### Elastic constant C11, mean nearest-neighbour distance and elastic constant C13 of crystals of space group P6_3mc, calculated values

For 10 crystals of space group P6_3mc, the elastic constant C11, mean nearest-neighbour distance and elastic constant C13 listed here were obtained from calculations with MACE-MPA-0+D3(BJ), carried out in MACE.

```
crystal  C11 (GPa)  mean nearest-neighbour distance (Å)  C13 (GPa)
In2SeS          77                               2.5972      15.09
YGaCO          256                               2.0545      93.07
YScCO          224                               2.1566      95.36
NbInC2         184                               2.0818      79.33
YInCO          220                               2.2377      65.29
In2TeSe         50                               2.7520      12.20
ZnHgSe2         72                               2.5119      38.14
GaTe            75                               2.5471      13.81
YAlCO          296                               1.9978      98.77
GaSe            91                               2.4493      15.08
```

Crystals with a higher elastic constant C11 tend, on the whole, to have a smaller mean nearest-neighbour distance. Compare In2SeS and ZnHgSe2: the elastic constant C11 is higher for In2SeS (77 GPa against 72 GPa), whereas the mean nearest-neighbour distance of In2SeS is larger (2.5972 Å against 2.5119 Å). This does not follow the tendency. Down one group of the periodic table, with all other elements unchanged, the mean nearest-neighbour distance rises steadily: YAlCO 1.9978 Å, YGaCO 2.0545 Å, YInCO 2.2377 Å. Of the crystals in the table, In2TeSe has the largest mean nearest-neighbour distance, at 2.7520 Å, and YAlCO the smallest, at 1.9978 Å.